This section reports the phonon-limited resistivity at 300 K, volume per atom and density of 9 crystals of three elements. The values were computed at the PBEsol level using the unnamed plane-wave code.

```
crystal      structure  resistivity from phonons at 300 K (μΩ cm)  volume per atom (Å³)  density (g/cm³)
Ta2Si3Ge          P4mm                                      10.44                14.763              9.7
ZrTi3N4           Pmmm                                      19.73                 9.990              6.0
BaGa3Cu           I4mm                                      21.82                20.616              6.6
VWSi4           P4/mmm                                      15.44                12.936              7.4
CuAgSn    half-Heusler                                       5.78                18.685              8.6
Hf4BN3           Pm-3m                                      17.82                11.883             13.4
TiNi6Si4         P-6m2                                      49.91                11.663              6.6
La3AlO           Pm-3m                                      19.82                24.551              6.2
InAg2Sb          P-6m2                                      15.12                22.387              8.4
```

The phonon-limited resistivity at 300 K ranges from 5.78 μΩ cm for CuAgSn to 49.91 μΩ cm for TiNi6Si4. Where the phonon-limited resistivity at 300 K is higher, the density is mostly lower. TiNi6Si4 and ZrTi3N4 run against this tendency. TiNi6Si4 has the higher phonon-limited resistivity at 300 K (49.91 μΩ cm against 19.73 μΩ cm), yet its density is higher (6.6 g/cm³ against 6.0 g/cm³).